This table covers 12 crystals that contain zinc. Their Fermi velocity and density of states near the Fermi level were calculated in the unnamed code at the r2SCAN level. Prior to these calculations, each structure was relaxed using PBEsol. Mean atomic masses come from the chemical formulas, not from the calculations.

```
crystal   structure  mean atomic mass (u)  mean Fermi velocity (×10⁵ m/s)  DOS within 0.2 eV of the Fermi level (states/eV per atom)
LaZnGaPt        R3m                   117                            4.11                                                       0.58
LaMnZn2      P4/mmm                    81                            4.31                                                       0.67
BaZnGaPt        R3m                   117                            5.96                                                       0.44
SrZnGaPt        R3m                   104                            6.53                                                       0.41
TiZn2Ge      P4/mmm                    63                            6.59                                                       0.29
Zn2NiCu        Pmmm                    63                            6.96                                                       0.38
HfZn2Ge      P4/mmm                    95                            7.87                                                       0.32
Zn2NiPt        Pmmm                    96                            8.35                                                       0.25
ScZn2Ge      P4/mmm                    62                            9.11                                                       0.26
LiZn          Fd-3m                    36                           10.75                                                       0.29
ZnCu           R-3m                    64                           12.03                                                       0.26
ZnAu      CsCl type                   131                           15.91                                                       0.22
```

In this set, the Fermi velocity is highest for ZnAu (15.91 ×10⁵ m/s) and lowest for LaZnGaPt (4.11 ×10⁵ m/s). On the whole, entries whose density of states near the Fermi level is higher show a lower Fermi velocity. Compare LiZn and Zn2NiPt: LiZn has the higher density of states near the Fermi level, 0.29 states/eV per atom against 0.25 states/eV per atom, yet its Fermi velocity of 10.75 ×10⁵ m/s is higher than the 8.35 ×10⁵ m/s found for Zn2NiPt. The 3 crystals that contain gallium have a mean Fermi velocity of 5.53 ×10⁵ m/s, the others 9.10 ×10⁵ m/s.